**Results for distance to the site's neighbours and change in volume per atom of point defects in crystals that contain gallium**

For 9 point defects in crystals that contain gallium, the distance to the site's neighbours and change in volume per atom were calculated with PBE+D3(BJ) in VASP, and the results are collected in the following table.

| crystal | crystal structure | defect | mean distance to neighbours (Å) | change in volume (%) |
|---|---|---|---|---|
| GaIn3Se4 | P3m1 | 6.25% Sb, −2% biaxial strain in the (0001) plane | 2.85 | 1.051 |
| Ga3InSe3S | P3m1 | 16.7% Hg | 2.68 | 0.035 |
| GaIn3TeSe3 | P3m1 | I-doped, cell of 32 atoms | 2.87 | 1.739 |
| GaTe | P6_3/mmc | Ge-doped, cell of 32 atoms | 2.69 | 0.090 |
| GaAgSO | Pmm2 | 12.5% Cl | 2.67 | 1.429 |
| GaInSe2 | R3m | 14.3% Pb | 2.89 | 2.786 |
| GaTlSeS | P3m1 | Sb-doped, cell of 32 atoms | 2.61 | 0.472 |
| GaInTeSe | P-6m2 | 25% Si | 2.56 | −0.369 |
| GaIn3Se3S | P3m1 | Sb-doped, cell of 32 atoms | 2.83 | 0.858 |

Crystals with a larger distance to the site's neighbours tend to have a larger change in volume per atom as well. The tendency does not hold for Ga3InSe3S with 16.7% Hg and Sb-doped GaTlSeS. Here Ga3InSe3S with 16.7% Hg has the larger distance to the site's neighbours (2.68 Å, against 2.61 Å for Sb-doped GaTlSeS), but its change in volume per atom, 0.035 %, is smaller than the 0.472 % found for Sb-doped GaTlSeS. Ge-doped GaTe and GaAgSO with 12.5% Cl constitute a further case in which the tendency is not obeyed. Despite the larger distance to the site's neighbours of Ge-doped GaTe (2.69 Å, as against 2.67 Å), the change in volume per atom calculated for Ge-doped GaTe, 0.090 %, is smaller than the 1.429 % of GaAgSO with 12.5% Cl.